Films with (110) faces: surface energy and mean nearest-neighbour distance

The 8 films with (110) faces in the following table were each treated with MACE-MPA-0 in MACE 0.3.16, and the table shows the calculated surface energy and mean nearest-neighbour distance.

| crystal | crystal structure | film | surface energy (J/m²) | mean nearest-neighbour distance (Å) |
|---|---|---|---|---|
| HfTiO4(110) | C2/m | 3.6 Å | 0.480 | 1.901 |
| Mg3ZnO4(110) | P4/mmm | 6.3 Å | 0.748 | 2.123 |
| Hf2TiC2O(110) | I4/mmm | 9.1 Å | 1.753 | 2.142 |
| NiCu(110) | C2/m | 7.1 Å | 2.057 | 2.396 |
| FeCo2Ni3(110) | P4mm | 6.9 Å | 2.490 | 2.417 |
| CdS(110) | zinc blende | 12.6 Å | 0.321 | 2.532 |
| Al2CuAg(110) | P4mm | 6.0 Å | 0.922 | 2.640 |
| YRh(110) | CsCl type | 12.0 Å | 1.129 | 2.926 |

At the top of the range for mean nearest-neighbour distance is YRh(110), with 2.926 Å. At the bottom is HfTiO4(110), with 1.901 Å. No clear trend links the mean nearest-neighbour distance to the surface energy in these results. With a mean nearest-neighbour distance of 2.123 Å, Mg3ZnO4(110) is very close to Hf2TiC2O(110) (2.142 Å), but the surface energy differs markedly between the two (0.748 J/m² against 1.753 J/m²).